### Nitrogen vacancies: calculated defect formation energy and outward shift of the neighbours

The following table gives the defect formation energy and outward shift of the neighbours for 11 nitrogen vacancies. These values come from LDA calculations carried out in VASP.

| crystal | crystal structure | defect | defect formation energy (eV) | mean outward shift of neighbours (Å) |
|---|---|---|---|---|
| AlInSbN | R3m | N vacancy, cell of 27 atoms | 0.2 | −1.025 |
| Si2GeN4 | Pm | N vacancy (site 1 of 8), cell of 27 atoms | 4.6 | −0.109 |
| AlGa2In3N6 | P31m | N vacancy (next to 1 Ga and 3 In), cell of 35 atoms | 1.9 | −0.095 |
| Si9Ge3N16 | P1 | N vacancy (site 14 of 16), cell of 27 atoms | 5.9 | −0.060 |
| ZrSi5N8 | I-4 | N vacancy (next to 2 Si), cell of 27 atoms | 3.2 | −0.053 |
| ScAl2Ga3N6 | P3m1 | N vacancy (site 6 of 6), cell of 35 atoms | 5.9 | −0.015 |
| Ta6CN2 | P312 | N vacancy (site 2 of 2), cell of 26 atoms | 4.5 | 0.011 |
| YScN2 | C2/m | N vacancy (next to 2 Sc and 4 Y), cell of 23 atoms | 3.9 | 0.056 |
| ScN | rock salt | N vacancy, cell of 31 atoms | 4.0 | 0.073 |
| YSc2N3 | P4/mmm | N vacancy (next to 6 Sc), cell of 47 atoms | 3.8 | 0.095 |
| GaB2AsN2 | Cm | N vacancy (4-fold site), cell of 35 atoms | 4.4 | 0.298 |

The outward shift of the neighbours and the defect formation energy show no clear relation in this set. The mean outward shift of the neighbours is −0.378 Å among the 3 crystals that contain aluminium and 0.039 Å among the rest. The outward shift of the neighbours spans from −1.025 Å for the N vacancy in AlInSbN to 0.298 Å for the N vacancy in GaB2AsN2.

Defect energies are for neutral defects, with atoms exchanged with the pure elements.